## A table of substitution energy, density of states near the Fermi level and maximum atomic spin moment for point defects in crystals that contain sulfur

Each row of the table is one of 8 point defects in crystals that contain sulfur. The substitution energy, density of states near the Fermi level and maximum atomic spin moment are given for each. The calculations used PBE+D3(BJ) and were run in the unnamed plane-wave code.

```json
[
  {"crystal": "VMoTeS3", "crystal structure": "P3m1", "defect": "Cr-doped, cell of 24 atoms", "substitution energy (eV)": 0.59, "DOS within 0.4 eV of the Fermi level (states/eV per atom)": 0.416, "max. spin moment of an atom (μB)": 0.565},
  {"crystal": "NbSbS4", "crystal structure": "P-6m2", "defect": "Ti-doped, cell of 24 atoms", "substitution energy (eV)": -0.15, "DOS within 0.4 eV of the Fermi level (states/eV per atom)": 0.532, "max. spin moment of an atom (μB)": 0.275},
  {"crystal": "LiTi3S6", "crystal structure": "P-3m1", "defect": "V-doped, cell of 40 atoms", "substitution energy (eV)": 1.47, "DOS within 0.4 eV of the Fermi level (states/eV per atom)": 0.368, "max. spin moment of an atom (μB)": 1.379},
  {"crystal": "TaMoTeS3", "crystal structure": "P3m1", "defect": "V-doped, cell of 24 atoms", "substitution energy (eV)": 0.66, "DOS within 0.4 eV of the Fermi level (states/eV per atom)": 0.377, "max. spin moment of an atom (μB)": 0.790},
  {"crystal": "NbWSeS3", "crystal structure": "P3m1", "defect": "V-doped, cell of 24 atoms", "substitution energy (eV)": 0.38, "DOS within 0.4 eV of the Fermi level (states/eV per atom)": 0.344, "max. spin moment of an atom (μB)": 0.751},
  {"crystal": "ZrVS4", "crystal structure": "P-6m2", "defect": "As-doped, +1% biaxial strain in the (0001) plane, cell of 24 atoms", "substitution energy (eV)": 2.48, "DOS within 0.4 eV of the Fermi level (states/eV per atom)": 0.559, "max. spin moment of an atom (μB)": 0.706},
  {"crystal": "VSnS4", "crystal structure": "P2/m", "defect": "Al-doped, cell of 24 atoms", "substitution energy (eV)": -1.39, "DOS within 0.4 eV of the Fermi level (states/eV per atom)": 0.445, "max. spin moment of an atom (μB)": 0.645},
  {"crystal": "HfNbS4", "crystal structure": "P-3m1", "defect": "V-doped, cell of 24 atoms", "substitution energy (eV)": 0.68, "DOS within 0.4 eV of the Fermi level (states/eV per atom)": 0.325, "max. spin moment of an atom (μB)": 1.413}
]
```

A rough rule holds in this set. A higher density of states near the Fermi level tends to come with a smaller maximum atomic spin moment. Treat it as a tendency only. The trend does not hold for every pair. Compare As-doped ZrVS4 with Cr-doped VMoTeS3. The density of states near the Fermi level of As-doped ZrVS4 is 0.559 states/eV per atom, that of Cr-doped VMoTeS3 is 0.416 states/eV per atom. But the maximum atomic spin moment of As-doped ZrVS4 is larger, at 0.706 μB against 0.565 μB. We treat neutral defects only. Their energies assume the atoms come from, or go to, the pure elements.